**Crystals that contain carbon: shear modulus and density of states near the Fermi level**

The shear modulus and density of states near the Fermi level listed here for 9 crystals that contain carbon are calculated values. We obtained them with PBEsol in the unnamed code.

| crystal | shear modulus (GPa) | DOS within 0.2 eV of the Fermi level (states/eV per atom) |
|---|---|---|
| Ti2RuC (P6_3/mmc) | 77.21 | 0.69 |
| ZrTiC2 (P4/mmm) | 174.61 | 0.16 |
| Hf3TaC4 (P4/mmm) | 210.09 | 0.18 |
| ZrV2C (Cmcm) | 114.01 | 0.74 |
| ZrTa4C5 (C2/m) | 224.90 | 0.28 |
| TiV3Al2C2 (P3m1) | 134.12 | 0.49 |
| VWC2 (Pmm2) | 203.27 | 0.72 |
| Ta2WCN2 (Amm2) | 266.53 | 0.06 |
| TaNb3C4 (R-3m) | 221.14 | 0.36 |

The highest density of states near the Fermi level here is that of ZrV2C, 0.74 states/eV per atom, and the lowest is that of Ta2WCN2, 0.06 states/eV per atom. The density of states near the Fermi level and the shear modulus mostly move in opposite directions: a higher density of states near the Fermi level usually comes with a lower shear modulus. Compare TaNb3C4 with ZrTiC2. Although TaNb3C4 has the higher density of states near the Fermi level (0.36 states/eV per atom, against 0.16 states/eV per atom), its shear modulus of 221.14 GPa is higher than the 174.61 GPa of ZrTiC2. The mean density of states near the Fermi level is 0.65 states/eV per atom among the 3 crystals that contain vanadium and 0.29 states/eV per atom among the others.